The table below lists the gap between filled and empty levels and defect formation energy of 12 point defects in crystals that contain cadmium, as calculated with PBEsol in Quantum ESPRESSO 7.5.

| crystal | crystal structure | defect | gap between filled and empty levels (eV) | defect formation energy (eV) |
|---|---|---|---|---|
| CdSn3Pb2Te6 | P4/mmm | Te vacancy (next to 4 Cd and 2 Sn), cell of 23 atoms | 0.000 | 2.05 |
| BeCdSeS | Pmm2 | Cu interstitial, cell of 33 atoms | 0.000 | 2.65 |
| Mg5ZnCdSe7 | Imm2 | Mg vacancy (site 3 of 5), cell of 27 atoms | 0.000 | 4.12 |
| Cd6TeSe5 | R3 | Te interstitial, cell of 25 atoms | 0.067 | 1.94 |
| CdHgTeSe | P3m1 | Se vacancy, cell of 35 atoms | 0.070 | 1.92 |
| Cd3Hg2Te3Se2 | R3m | Se vacancy (next to 1 Cd and 3 Hg), cell of 29 atoms | 0.370 | 1.45 |
| CdZnS2 | R3m | Zn-on-S antisite (next to 3 Cd and 1 Zn), cell of 28 atoms | 0.408 | 3.94 |
| MgZn4CdO6 | P2/m | Cd-on-Zn antisite (site 2 of 2), cell of 24 atoms | 0.465 | 1.28 |
| MgCdTe2 | R3m | Cd-on-Te antisite (next to 1 Cd and 3 Mg), −2% biaxial strain in the (0001) plane, cell of 28 atoms | 0.480 | 3.68 |
| Cd2TeSe | P-4m2 | Cd-on-Te antisite, cell of 32 atoms | 0.603 | 2.24 |
| ZnCd2HgS4 | P3m1 | S vacancy (next to 1 Cd and 3 Hg), cell of 31 atoms | 0.825 | 1.70 |
| Cd2SeS | P3m1 | S vacancy, cell of 35 atoms | 1.295 | 2.78 |

The values did not reveal any clear connection between the gap between filled and empty levels and the defect formation energy. The 4 crystals that contain sulfur had a mean gap between filled and empty levels of 0.632 eV, compared with 0.257 eV for the others. The defects carried no charge, and their energies were taken relative to the pure elements with which atoms were exchanged.